Calculations with the unnamed plane-wave code at the r2SCAN+rVV10 level have now been completed for 12 point defects in crystals that contain copper, and the table gives their density of states near the Fermi level, distance to the site's neighbours and change in volume per atom.

| crystal | crystal structure | defect | DOS within 0.4 eV of the Fermi level (states/eV per atom) | mean distance to neighbours (Å) | change in volume (%) |
|---|---|---|---|---|---|
| CuPt7 | Fm-3m | Ni-doped, cell of 32 atoms | 1.1 | 2.70 | -1.0 |
| Cu | fcc | 12.5% V | 0.5 | 2.56 | 5.2 |
| LiNiCu2 | P4/mmm | Ga-doped, cell of 32 atoms | 0.4 | 2.51 | 0.6 |
| CuPd2Sn | P4/mmm | 12.5% Pb | 0.4 | 2.82 | 0.7 |
| MgCu2O3 | Pmmn | F-doped, cell of 48 atoms | 0.4 | 2.07 | 0.5 |
| CuSn | NiAs type | Au-doped, cell of 32 atoms | 0.3 | 2.74 | 1.5 |
| ZnAlCu12Bi2 | P-6m2 | 16.7% Pb | 0.3 | 2.71 | -0.6 |
| CuAu | P4/mmm | Zn-doped, cell of 32 atoms | 0.3 | 2.75 | 0.4 |
| Cu3Au | Cu3Au type | Pd-doped, cell of 32 atoms | 0.3 | 2.60 | -0.7 |
| Al3Cu2 | P-3m1 | Ni-doped, cell of 30 atoms | 0.2 | 2.57 | -0.6 |
| Al8NiCuMo2 | P4/mmm | Cd-doped, cell of 24 atoms | 0.2 | 2.86 | 1.4 |
| AlCuPt2 | P4/mmm | Ag-doped, cell of 32 atoms | 0.2 | 2.75 | 1.3 |

At 5.2 %, the change in volume per atom of Cu with 12.5% V is the largest in the set, while Ni-doped CuPt7 comes lowest with -1.0 %. Across these crystals, distance to the site's neighbours does not follow change in volume per atom in any obvious way.